Computed mean nearest-neighbour distance and surface energy of selected films that contain zirconium

Listed here are 7 films that contain zirconium together with their mean nearest-neighbour distance and surface energy, each obtained from a PET-MAD-S 1.6 calculation in UPET.

| crystal | crystal structure | film | mean nearest-neighbour distance (Å) | surface energy (J/m²) |
|---|---|---|---|---|
| Zr4TiC5(100) | C2/m | 4.7 Å | 2.12 | 3.9 |
| ZrHfC2(11-20) | R-3m | 8.2 Å | 2.25 | 3.7 |
| Zr3NbC4(11-20) | R-3m | 8.2 Å | 2.21 | 3.4 |
| ZrSi(100) | Pnma | 10.4 Å | 2.57 | 2.6 |
| Zr2Ir(101) | I4/mcm | 10.6 Å | 2.68 | 1.9 |
| ZrTiSi2(010) | P2_1/m | 3.7 Å | 2.51 | 1.9 |
| ZrTiSi2Ge2(110) | F222 | 4.3 Å | 2.54 | 1.1 |

Among these crystals, Zr4TiC5(100) has the highest surface energy, at 3.9 J/m², and ZrTiSi2Ge2(110) the lowest, at 1.1 J/m². The mean nearest-neighbour distance and the surface energy tend to move in opposite directions: a larger mean nearest-neighbour distance usually comes with a lower surface energy. Not every pair follows the pattern. For ZrSi(100) and ZrTiSi2(010), the mean nearest-neighbour distances are 2.57 Å and 2.51 Å, so ZrSi(100) has the larger mean nearest-neighbour distance, yet the surface energies are 2.6 J/m² and 1.9 J/m², and the surface energy of ZrSi(100) is the higher one. Among the 3 crystals that contain carbon, the surface energy averages 3.7 J/m², while the others average 1.9 J/m².